The table lists the mean nearest-neighbour distance and density of 12 crystals that contain zirconium, as calculated with PBE+D3(BJ) in VASP. Calculations of this kind do not show whether all of these crystals can be made, and some of them exist only on paper.

| crystal | structure | mean nearest-neighbour distance (Å) | density (g/cm³) |
|---|---|---|---|
| ZrPt3Te3Se5 | P3m1 | 2.6300 | 8.842 |
| ZrHf3Te4Se3S | Cm | 2.7008 | 7.379 |
| ZrHf2Te2Se4 | C2/m | 2.7080 | 7.239 |
| ZrHfSe4 | P2_1/m | 2.6702 | 6.669 |
| ZrTe2 | Pa-3 | 2.9027 | 6.519 |
| ZrTiSn3Se10 | Cm | 2.6604 | 5.818 |
| Zr5Se8S2 | P-3m1 | 2.6508 | 5.351 |
| Zr4Hf3SnS16 | C2/m | 2.5444 | 4.848 |
| Zr2TiSe3S3 | R3 | 2.5077 | 4.754 |
| ZrMoS4 | R3m | 2.4826 | 4.575 |
| Zr2MoSnS8 | P3m1 | 2.5253 | 4.386 |
| Zr5Se2S8 | P-3m1 | 2.5733 | 4.322 |

As a rule, crystals whose density is higher also have a larger mean nearest-neighbour distance. The tendency is not followed by ZrPt3Te3Se5 and ZrTe2. Although the density of ZrPt3Te3Se5 is higher (8.842 g/cm³ against 6.519 g/cm³), its mean nearest-neighbour distance is smaller than that of ZrTe2 (2.6300 Å against 2.9027 Å). The highest density in the table is found for ZrPt3Te3Se5 (8.842 g/cm³), the lowest for Zr5Se2S8 (4.322 g/cm³). The 4 crystals that contain tellurium have a mean density of 7.495 g/cm³, against 5.090 g/cm³ for the remaining ones.